Bulk modulus and Young's modulus of crystals that contain bismuth

The table below lists the bulk modulus and Young's modulus of 15 crystals that contain bismuth, calculated with PET-MAD-S 1.6 in UPET 0.3.1. No calculation is needed for the mean atomic mass, which is fixed by the formula of each crystal.

\begin{tabular}{lrrrr}
\hline
crystal & structure & bulk modulus (GPa) & Young's modulus (GPa) & mean atomic mass (u) \\
\hline
Cs2AgBiSb2 & P-4m2 & 17.7 & 19.13 & 137.7 \\
CdSiBi2 & P3m1 & 37.6 & 21.89 & 139.6 \\
CdBi2 & I4\_122 & 26.6 & 28.51 & 176.8 \\
Rb3KBi8 & P-4m2 & 29.1 & 28.58 & 163.9 \\
InAu8Pd4Bi3 & I4/mmm & 116.5 & 29.02 & 171.4 \\
In4BiP3 & I4mm & 34.1 & 36.33 & 95.1 \\
BaCaGa2Bi2 & P2/m & 33.5 & 42.80 & 122.5 \\
Ba2Cd2BiAsF2 & P2\_1/m & 40.8 & 54.17 & 102.7 \\
Al2In2Bi3P & Pmm2 & 45.5 & 59.10 & 117.7 \\
AlGa3Bi4 & P-43m & 41.0 & 59.30 & 134.0 \\
Mg3BiAs & Pmm2 & 40.2 & 61.30 & 71.4 \\
Al2InBi2As & Cm & 47.7 & 66.11 & 110.3 \\
Cu4BiAsP2S4 & Pm & 69.9 & 70.88 & 60.7 \\
TiWBi2O8 & C2 & 111.8 & 123.15 & 64.8 \\
WMoBiP3 & Cm & 147.1 & 237.27 & 96.9 \\
\hline
\end{tabular}

Where a crystal has a higher bulk modulus than another, its Young's modulus is in most cases higher as well. Exceptions exist, such as InAu8Pd4Bi3 compared with Mg3BiAs. The bulk modulus of InAu8Pd4Bi3 (116.5 GPa) is higher than that of Mg3BiAs (40.2 GPa), but its Young's modulus (29.02 GPa) is lower than 61.30 GPa. Of all entries, WMoBiP3 has the highest bulk modulus, at 147.1 GPa, while Cs2AgBiSb2 has the lowest bulk modulus, at 17.7 GPa.